### Computed elastic constant C33, maximum zone-centre phonon frequency without LO shift and density of crystals that contain titanium

The table lists elastic constant C33, maximum zone-centre phonon frequency without LO shift and density for 8 crystals that contain titanium, calculated at the SevenNet-0 level with SevenNet 0.13.0. The mean atomic mass is not a calculated result but follows from the formula.

<table>
<tr><th>crystal</th><th>C33 (GPa)</th><th>max. phonon at Γ, no LO shift (cm⁻¹)</th><th>density (g/cm³)</th><th>mean atomic mass (u)</th></tr>
<tr><td>Ti2TaCo8W (R3m)</td><td>315.9</td><td>379</td><td>10.456</td><td>77.7</td></tr>
<tr><td>Ti3Ta3Si2C4 (P3m1)</td><td>288.4</td><td>643</td><td>8.708</td><td>65.9</td></tr>
<tr><td>Ba3Ti2SnO9 (P-3m1)</td><td>285.6</td><td>715</td><td>6.256</td><td>51.4</td></tr>
<tr><td>ZrTiMoN3 (I4mm)</td><td>344.2</td><td>532</td><td>7.137</td><td>46.2</td></tr>
<tr><td>TiMoN2 (R-3m)</td><td>542.7</td><td>590</td><td>7.432</td><td>43.0</td></tr>
<tr><td>Ti4Cr2CN (P-3m1)</td><td>278.5</td><td>594</td><td>5.343</td><td>40.2</td></tr>
<tr><td>TiSiC2 (R3m)</td><td>282.1</td><td>701</td><td>3.544</td><td>25.0</td></tr>
<tr><td>Ti2Si3C5 (P3m1)</td><td>383.4</td><td>841</td><td>3.484</td><td>24.0</td></tr>
</table>

The elastic constant C33 of TiMoN2, 542.7 GPa, is the highest elastic constant C33 listed, while that of Ti4Cr2CN, 278.5 GPa, is the lowest elastic constant C33. The density and the elastic constant C33 show no clear relation in this table. The 3 crystals that contain nitrogen have a mean elastic constant C33 of 388.5 GPa, the others one of 311.1 GPa. Calculations of this kind do not show whether all of these crystals can be made. Some of them exist only on paper.